# Calculated band gap, work function and surface energy of films with (11-20) faces that contain phosphorus

We calculated the band gap, work function and surface energy of 11 films with (11-20) faces that contain phosphorus with PBEsol, using GPAW, and list them in the following table.

| crystal | crystal structure | film | band gap (eV) | work function (eV) | surface energy (J/m²) |
|---|---|---|---|---|---|
| TaNbP2(11-20) | P-6m2 | 6.6 Å | 0.00 | 4.195 | 2.7 |
| TaP(11-20) | WC type | 11.5 Å | 0.00 | 4.221 | 2.9 |
| TiWPC(11-20) | R3m | 4.7 Å | 0.00 | 4.412 | 2.3 |
| TaWMoP3(11-20) | P3m1 | 9.7 Å | 0.00 | 4.503 | 2.7 |
| HgP2(11-20) | P6_3/mmc | 8.2 Å | 0.00 | 4.657 | 0.7 |
| NiMoP2(11-20) | P6_3/mmc | 8.3 Å | 0.00 | 4.758 | 2.2 |
| WP(11-20) | WC type | 11.3 Å | 0.00 | 4.765 | 2.6 |
| BeGeAsP(11-20) | R3m | 9.4 Å | 0.00 | 5.014 | 0.9 |
| CdSiP2(11-20) | R3m | 5.9 Å | 0.00 | 5.273 | 0.5 |
| B3PN2(11-20) | P3m1 | 4.1 Å | 0.00 | 5.282 | 1.2 |
| B2PN(11-20) | R3m | 4.3 Å | 0.00 | 5.499 | 1.1 |

Across the table, a higher surface energy generally occurs with a smaller work function. The trend does not hold for B3PN2(11-20) and HgP2(11-20), among others: B3PN2(11-20) has the higher surface energy of the two (1.2 J/m² against 0.7 J/m²) but a larger work function (5.282 eV against 4.657 eV). The same kind of exception is seen for B2PN(11-20) relative to CdSiP2(11-20). The surface energy of B2PN(11-20) is higher at 1.1 J/m² versus 0.5 J/m², yet its work function of 5.499 eV is larger than the 5.273 eV found for CdSiP2(11-20). For the 3 crystals that contain tantalum, the mean surface energy comes to 2.8 J/m². The other crystals average 1.4 J/m². Values of surface energy range from 0.5 J/m² for CdSiP2(11-20) to 2.9 J/m² for TaP(11-20).